The table below lists the density, effective electron mass, volume per atom and minimum direct gap of 8 crystals that contain mercury. All values were calculated with r2SCAN in VASP.

<table>
<tr><th>crystal</th><th>structure</th><th>density (g/cm³)</th><th>electron mass (mₑ)</th><th>volume per atom (Å³)</th><th>minimum direct gap (eV)</th></tr>
<tr><td>AlHgAsSe</td><td>R3m</td><td>6.167</td><td>0.069</td><td>25.7</td><td>0.67</td></tr>
<tr><td>Ba2HgB2O6</td><td>R-3m</td><td>6.344</td><td>0.409</td><td>14.1</td><td>2.20</td></tr>
<tr><td>MgCdHg2Te4</td><td>Pmm2</td><td>6.216</td><td>0.063</td><td>35.0</td><td>0.64</td></tr>
<tr><td>MgHgGe2As4</td><td>I-4</td><td>5.567</td><td>0.030</td><td>25.0</td><td>0.31</td></tr>
<tr><td>HgP4</td><td>P4_12_12</td><td>5.135</td><td>0.248</td><td>21.0</td><td>0.73</td></tr>
<tr><td>Zn2BeHg3Se6</td><td>Cm</td><td>6.713</td><td>0.053</td><td>25.1</td><td>0.37</td></tr>
<tr><td>Zn2HgS3</td><td>P3m1</td><td>5.480</td><td>0.152</td><td>21.6</td><td>0.75</td></tr>
<tr><td>MgHg3S4</td><td>Pm</td><td>6.211</td><td>0.088</td><td>25.2</td><td>0.60</td></tr>
</table>

- The largest minimum direct gap belongs to Ba2HgB2O6 (2.20 eV), and the smallest to MgHgGe2As4 (0.31 eV).
- As a general tendency, the minimum direct gap is larger where the effective electron mass is larger.
- HgP4 and Zn2HgS3 go against this. With 0.248 mₑ, HgP4 has the larger effective electron mass (for Zn2HgS3 it is 0.152 mₑ), but the minimum direct gap of HgP4, 0.73 eV, is smaller than that of Zn2HgS3, 0.75 eV.